Below are calculated Fermi velocity and density of states near the Fermi level for 9 crystals of two elements. Method: WC, program: Elk. The geometries used here were relaxed with r2SCAN first. No calculation is behind the mean atomic mass. It is read off the formula.

| crystal | structure | mean Fermi velocity (×10⁵ m/s) | DOS within 0.2 eV of the Fermi level (states/eV per atom) | mean atomic mass (u) |
|---|---|---|---|---|
| InSb | rock salt | 9.895 | 0.643 | 118.3 |
| BP | rock salt | 10.991 | 0.376 | 20.9 |
| BP | WC type | 14.441 | 0.295 | 20.9 |
| LaH2 | fluorite | 4.957 | 0.328 | 47.0 |
| TaPd | P4/mmm | 5.109 | 0.754 | 143.7 |
| Pt3Sn | Cu3Au type | 3.027 | 0.310 | 176.0 |
| LaCd | CsCl type | 3.043 | 1.380 | 125.7 |
| YSe | rock salt | 8.163 | 0.517 | 83.9 |
| Hg2Pt | P4/mmm | 9.026 | 0.340 | 198.8 |

The density of states near the Fermi level runs from 0.295 states/eV per atom for BP (WC type) up to 1.380 states/eV per atom for LaCd. Density of states near the Fermi level and mean atomic mass show no clear connection in this set of crystals.